# Elastic constant C12 and maximum zone-centre phonon frequency without LO shift of crystals of space group P3m1 that contain sulfur

Below are the elastic constant C12 and maximum zone-centre phonon frequency without LO shift of 9 crystals of space group P3m1 that contain sulfur. None of these numbers are measured. They come from PET-OMAD-S calculations done in UPET 0.3.1.

| crystal | C12 (GPa) | max. phonon at Γ, no LO shift (cm⁻¹) |
|---|---|---|
| Hg2SeS | 47.5 | 242.2 |
| Cd2SeS | 47.4 | 261.1 |
| Hg3SeS2 | 44.7 | 268.8 |
| Zn2SeS | 53.2 | 300.0 |
| Zn2CdTeS2 | 42.3 | 316.1 |
| Mg3TeS2 | 37.2 | 366.3 |
| MgZn2SeS2 | 44.4 | 372.6 |
| Zn3BeS4 | 56.8 | 583.2 |
| Sc2CS | 69.1 | 646.6 |

Comparing the maximum zone-centre phonon frequency without LO shift with the elastic constant C12 across the table, no obvious trend shows up. The mean maximum zone-centre phonon frequency without LO shift is 288.9 cm⁻¹ for the 5 crystals that contain selenium and 478.1 cm⁻¹ for all the others. The maximum zone-centre phonon frequency without LO shift is highest for Sc2CS, with 646.6 cm⁻¹, and lowest for Hg2SeS, with 242.2 cm⁻¹.